## Point defects in crystals that contain yttrium: maximum gap near the Fermi level, distance to the site's neighbours and change in volume per atom

Table contents: maximum gap near the Fermi level, distance to the site's neighbours and change in volume per atom of 10 point defects in crystals that contain yttrium, from PBE calculations performed with VASP.

```
crystal   crystal structure                                                                defect  max. gap near the Fermi level (eV)  mean distance to neighbours (Å)  change in volume (%)
YTaO4                  C2/c                                            Hf-doped, cell of 24 atoms                               3.490                           2.2386                  -3.2
NaYS2                  R-3m                                            Mg-doped, cell of 28 atoms                               2.432                           2.6914                  -1.5
CaY2Se4              spinel                                            Sc-doped, cell of 28 atoms                               2.040                           2.7597                  -1.4
YAl2BiO6                R32                                            Mg-doped, cell of 40 atoms                               2.587                           2.1078                  -0.8
YAgO2              P6_3/mmc  Mg-doped, +1.2% biaxial strain in the (0001) plane, cell of 32 atoms                               2.168                           1.9433                  -0.1
YNbO4                  P2/c                                             H-doped, cell of 24 atoms                               3.010                           1.9482                   0.0
YSc2AlN4               C2/m                         25% Zr, +1% biaxial strain in the (100) plane                               0.360                           2.2745                   0.2
YScAl4N6                 Cm                                                               5.56% C                               1.743                           1.9889                   0.7
YHSe                  P-6m2                                            Bi-doped, cell of 24 atoms                               1.410                           3.0391                   3.2
LaYTa2O8                 P2                                             P-doped, cell of 24 atoms                               1.238                           2.4348                   3.9
```

The data show a general trend of maximum gap near the Fermi level falling with increasing change in volume per atom. For H-doped YNbO4 and Sc-doped CaY2Se4 the trend does not hold: H-doped YNbO4 has the larger change in volume per atom (0.0 %, -1.4 % for Sc-doped CaY2Se4), and its maximum gap near the Fermi level of 3.010 eV is larger than the 2.040 eV of Sc-doped CaY2Se4. The maximum gap near the Fermi level ranges from 0.360 eV for YSc2AlN4 with 25% Zr to 3.490 eV for Hf-doped YTaO4.